# Calculated transverse speed of sound, elastic constant C13 and density of crystals that contain silicon

This table gives transverse speed of sound, elastic constant C13 and density for 14 crystals that contain silicon. They were computed in LAMMPS at the Tersoff level.

| crystal | structure | transverse speed of sound (km/s) | C13 (GPa) | density (g/cm³) |
|---|---|---|---|---|
| Si9Ge | I-4 | 4.447 | 71.92 | 2.7 |
| Si13Ge | R3m | 4.515 | 49.99 | 2.6 |
| Si9Ge | R3m | 4.445 | 49.28 | 2.7 |
| SiGe9 | I-4m2 | 3.377 | 47.18 | 5.1 |
| Si11Ge3 | R3m | 4.183 | 46.74 | 3.0 |
| Si7Ge3 | R3m | 4.031 | 44.80 | 3.3 |
| Si9Ge5 | R3m | 3.969 | 43.37 | 3.5 |
| SiGe | P-3m1 | 3.786 | 40.45 | 3.9 |
| SiGe | P-6m2 | 3.759 | 40.44 | 3.9 |
| SiGe | wurtzite | 3.806 | 39.88 | 3.9 |
| SiGe | P3m1 | 3.769 | 39.87 | 3.9 |
| Si5Ge9 | R3m | 3.615 | 37.30 | 4.4 |
| Si3Ge7 | R3m | 3.553 | 36.30 | 4.5 |
| SiGe9 | R3m | 3.378 | 32.91 | 5.1 |

Across the table, the density tends to be lower in crystals whose transverse speed of sound is higher. At 4.515 km/s, the transverse speed of sound of Si13Ge is the highest in the table. The lowest is that of SiGe9 (I-4m2), at 3.377 km/s.